## Formation energy and volume per atom computed for crystals that contain lithium

For 17 crystals that contain lithium, the formation energy and volume per atom given below were obtained from PET-OMAD-S calculations performed with UPET. The mean atomic mass is not a calculated quantity but follows directly from the chemical formula.

| crystal | structure | formation energy (eV/atom) | volume per atom (Å³) | mean atomic mass (u) |
|---|---|---|---|---|
| Li2S | Pn-3m | −0.988 | 23.156 | 15.31 |
| Li2GaInTe4 | I-4 | −0.579 | 30.850 | 88.60 |
| K2LiBiI6 | Fm-3m | −1.099 | 41.101 | 105.55 |
| Li2AlPb | P4/mmm | −0.153 | 18.401 | 62.02 |
| LiInSe2 | I-42d | −0.839 | 25.834 | 69.93 |
| Li2AlGaTe4 | I-4 | −0.621 | 29.371 | 77.62 |
| LiIn5Se8 | F-43m | −0.589 | 25.670 | 86.63 |
| Li2AgGe | Heusler | −0.248 | 14.463 | 48.59 |
| LiH2N | Fddd | −0.572 | 7.742 | 5.74 |
| LiAg3 | I4/mmm | −0.133 | 15.992 | 82.64 |
| Li3Cu | Cu3Au type | 0.062 | 14.886 | 21.09 |
| Li7Sn2 | Cmmm | −0.403 | 17.205 | 31.78 |
| NaLiHgTe2 | P-4m2 | −0.520 | 30.175 | 97.14 |
| KLi3H8N4 | I-4 | −0.529 | 10.358 | 7.75 |
| LiSi2 | CdI2 type | 0.012 | 17.479 | 21.04 |
| LiLaCdSb2 | Pmmm | −0.583 | 25.413 | 100.36 |
| LiIn2 | CdI2 type | −0.175 | 22.090 | 78.86 |

Among the crystals considered, K2LiBiI6 has the largest volume per atom (41.101 Å³) and LiH2N the smallest (7.742 Å³). For most of the crystals, a larger volume per atom goes together with a higher mean atomic mass. An exception is Li2S: its volume per atom (23.156 Å³) is larger than that of LiAg3 (15.992 Å³), yet its mean atomic mass (15.31 u) is lower than that of LiAg3 (82.64 u). The trend is also broken by Li2AlGaTe4 relative to LiLaCdSb2: despite a larger volume per atom (29.371 Å³ versus 25.413 Å³), Li2AlGaTe4 shows a mean atomic mass of 77.62 u, which is lower than the 100.36 u of LiLaCdSb2. For the 3 crystals that contain tellurium, the mean volume per atom amounts to 30.132 Å³. The remaining crystals average 19.985 Å³.